**The lattice parameter c, density, formation energy and volume per atom of crystals of space group R-3m that contain selenium, as calculated**

The following table holds calculated values of the lattice parameter c, density, formation energy and volume per atom for 6 crystals of space group R-3m that contain selenium. The calculations were done with PET-MAD-S 1.6+D3(BJ) in UPET.

| crystal | c (Å) | density (g/cm³) | formation energy (eV/atom) | volume per atom (Å³) |
|---|---|---|---|---|
| La2SeCl2F2 | 30.464 | 5.0 | −3.4026 | 22.22 |
| ZnBi2Se4 | 38.259 | 7.4 | −0.4759 | 25.48 |
| Sb2Se3 | 28.708 | 5.9 | −0.2854 | 27.06 |
| Bi2TeSe2 | 29.606 | 7.6 | −0.3659 | 30.70 |
| Sb2Te2Se | 30.547 | 6.2 | −0.2176 | 31.07 |
| Bi2Te2Se | 30.514 | 7.7 | −0.3643 | 32.60 |

The highest formation energy in the table is found for Sb2Te2Se (−0.2176 eV/atom), and the lowest for La2SeCl2F2 (−3.4026 eV/atom). Where the formation energy is higher, the volume per atom is mostly larger too. This does not hold for Sb2Se3 and Bi2TeSe2. The formation energy of Sb2Se3 is higher (−0.2854 eV/atom against −0.3659 eV/atom), but its volume per atom is smaller, at 27.06 Å³ against 30.70 Å³.